Listed below are 14 films that contain arsenic. For each, the work function, density of states near the Fermi level and surface energy were calculated with PBE, using VASP.

| crystal | crystal structure | film | work function (eV) | DOS within 0.2 eV of the Fermi level (states/eV per atom) | surface energy (J/m²) |
|---|---|---|---|---|---|
| RbRuMoAs2(100) | I-4m2 | 5.8 Å | 3.63 | 1.10 | 1.1 |
| CoAgAs2(11-20) | P-3m1 | 5.7 Å | 4.78 | 0.81 | 0.8 |
| TiAs(11-20) | P6_3/mmc | 3.6 Å | 4.81 | 0.74 | 0.9 |
| NbVAsP(100) | Imm2 | 5.0 Å | 4.06 | 0.73 | 2.2 |
| CoNiAs2(001) | Pnnm | 12.7 Å | 5.01 | 0.65 | 1.0 |
| TaNbAsP(11-20) | P3m1 | 5.1 Å | 4.46 | 0.60 | 1.9 |
| PtAs2(11-20) | CdI2 type | 9.0 Å | 4.76 | 0.59 | 0.7 |
| LaIr2As2(100) | P4/nmm | 8.7 Å | 3.96 | 0.53 | 0.9 |
| Ni2AsPS2(001) | P2_1 | 16.9 Å | 4.93 | 0.51 | 0.4 |
| Ag3As(0001) | P6_3/mmc | 7.2 Å | 4.63 | 0.42 | 0.6 |
| AlAs(001) | rock salt | 10.6 Å | 4.75 | 0.37 | 0.3 |
| AlBAs2(110) | C2/m | 10.5 Å | 4.73 | 0.33 | 0.9 |
| Sn4As3(10-11) | R-3m | 7.2 Å | 4.33 | 0.30 | 0.4 |
| AlInSbAs(11-20) | R3m | 7.9 Å | 3.85 | 0.27 | 0.2 |

Crystals with a higher surface energy mostly have a higher density of states near the Fermi level as well. This is a tendency, and exceptions occur. Against the trend, the density of states near the Fermi level of TaNbAsP(11-20) is lower than that of CoAgAs2(11-20), at 0.60 states/eV per atom against 0.81 states/eV per atom. This holds although the surface energy of TaNbAsP(11-20) is higher, at 1.9 J/m² against 0.8 J/m².